**Table of band gap and electron affinity: films that contain lead**

Using VASP at the optB86b-vdW level, I obtained the band gap and electron affinity of 6 films that contain lead, as listed below. I did not relax the structures again, as this had been done beforehand with PBEsol.

| crystal | crystal structure | film | band gap (eV) | electron affinity (eV) |
|---|---|---|---|---|
| Hg2Pb3Te5(11-20) | – | 11 Å, Hg at the surface | 0.242 | 4.727 |
| Pb5TeSe4(100) | C2/m | 6.3 Å | 0.499 | 4.226 |
| CdPbTe2(11-20) | R-3m | 4.4 Å | 1.003 | 4.002 |
| CdPbSeS(11-20) | R3m | 4.1 Å | 1.806 | 3.431 |
| PbCl2(100) | Pnma | 11.3 Å | 2.815 | 3.102 |
| CsPbBr3(010) | Pnma | 9.1 Å | 3.179 | 2.830 |

The ranking by electron affinity is precisely the reverse of the ranking by band gap. The 3 crystals that contain tellurium have a mean band gap of 0.581 eV. For the others the mean is 2.600 eV.